We calculated the mean nearest-neighbour distance and effective electron mass of 9 crystals that contain titanium with r2SCAN as implemented in the unnamed code, and the values are collected in the table.

<table>
<tr><th>crystal</th><th>structure</th><th>mean nearest-neighbour distance (Å)</th><th>electron mass (mₑ)</th></tr>
<tr><td>TiSnPb2O6</td><td>P4/mmm</td><td>2.1369</td><td>0.3</td></tr>
<tr><td>SrTiO3</td><td>P6_3/mmc</td><td>2.0839</td><td>0.7</td></tr>
<tr><td>TiCd2SiO6</td><td>Fm-3m</td><td>1.9556</td><td>0.2</td></tr>
<tr><td>La3Ti2N3O4</td><td>I-4m2</td><td>2.1473</td><td>0.5</td></tr>
<tr><td>TiZnN2</td><td>P3m1</td><td>1.9806</td><td>1.7</td></tr>
<tr><td>HfTiSe4</td><td>P2_1</td><td>2.5819</td><td>0.7</td></tr>
<tr><td>Ba3CaTi4O12</td><td>Im-3m</td><td>2.1426</td><td>0.6</td></tr>
<tr><td>SrMgTi2O6</td><td>Fm-3m</td><td>2.0895</td><td>0.6</td></tr>
<tr><td>BaZrTi2O7</td><td>Imma</td><td>2.0178</td><td>0.9</td></tr>
</table>

The effective electron mass and the mean nearest-neighbour distance did not show any consistent trend with respect to each other in this set. Of the crystals in the table, TiZnN2 had the largest effective electron mass (1.7 mₑ) and TiCd2SiO6 the smallest effective electron mass (0.2 mₑ).